For each of 7 crystals of two elements, the table shows the minimum direct gap and mean nearest-neighbour distance. These figures were computed with rSCAN, using VASP.

| crystal | structure | minimum direct gap (eV) | mean nearest-neighbour distance (Å) |
|---|---|---|---|
| CdTe2 | Pa-3 | 0.905 | 2.853 |
| InP | wurtzite | 1.091 | 2.553 |
| RuAs2 | Pnnm | 0.934 | 2.456 |
| ZnS | wurtzite | 2.779 | 2.332 |
| TiO2 | P3_121 | 3.950 | 1.809 |
| CdO2 | Pa-3 | 1.915 | 1.765 |
| SiO2 | I-42d | 6.549 | 1.610 |

The mean nearest-neighbour distance is largest for CdTe2, at 2.853 Å, and smallest for SiO2, at 1.610 Å. Crystals with a larger mean nearest-neighbour distance tend to have a smaller minimum direct gap. InP and RuAs2 go against this. Although InP has the larger mean nearest-neighbour distance of the two (2.553 Å and 2.456 Å), its minimum direct gap of 1.091 eV is larger than the 0.934 eV of RuAs2.